Ionisation energy, electron affinity and band gap of films that contain iodine

The table lists 11 films that contain iodine with their ionisation energy, electron affinity and band gap. We calculate all values with r2SCAN in GPAW. All structures are first relaxed with PBEsol. Only then do we compute the values.

| crystal | crystal structure | film | ionisation energy (eV) | electron affinity (eV) | band gap (eV) |
|---|---|---|---|---|---|
| Sr2MgH5I(10-10) | – | 9 Å, I at the surface | 5.5 | 2.9 | 2.6 |
| InTlI2(010) | – | 12 Å, Tl at the surface | 4.2 | 2.6 | 1.5 |
| CsI(001) | rock salt | 11.5 Å | 5.7 | 1.1 | 4.6 |
| Sn2IF3(110) | Cmcm | 8.1 Å | 5.7 | 2.6 | 3.1 |
| In2Tl3I5(110) | – | 15 Å, In at the surface | 5.2 | 4.0 | 1.2 |
| NaInI2(010) | – | 12 Å, Na at the surface | 4.1 | 2.5 | 1.6 |
| BaI2(001) | Pnma | 15.9 Å | 6.9 | 2.7 | 4.2 |
| TlI(110) | – | 15 Å, Tl at the surface | 5.6 | 3.7 | 1.8 |
| KInI2(010) | – | 12 Å, K at the surface | 3.4 | 1.8 | 1.6 |
| NaI(110) | rock salt | 11.3 Å | 5.8 | 1.9 | 3.9 |
| InI(010) | – | 12 Å, In at the surface | 4.6 | 3.1 | 1.5 |

The ionisation energy of BaI2(001) is 6.9 eV. This is the highest value here. The lowest value belongs to KInI2(010), at 3.4 eV. The table shows a trend. The band gap is usually larger in crystals whose ionisation energy is higher. KInI2(010) has an ionisation energy of 3.4 eV and a band gap of 1.6 eV. In2Tl3I5(110) has a higher ionisation energy, 5.2 eV. Its band gap, 1.2 eV, is nonetheless smaller. This pair goes against the trend. CsI(001) and TlI(110) have nearly the same ionisation energy, 5.7 eV and 5.6 eV. Their band gap differs clearly: 4.6 eV against 1.8 eV.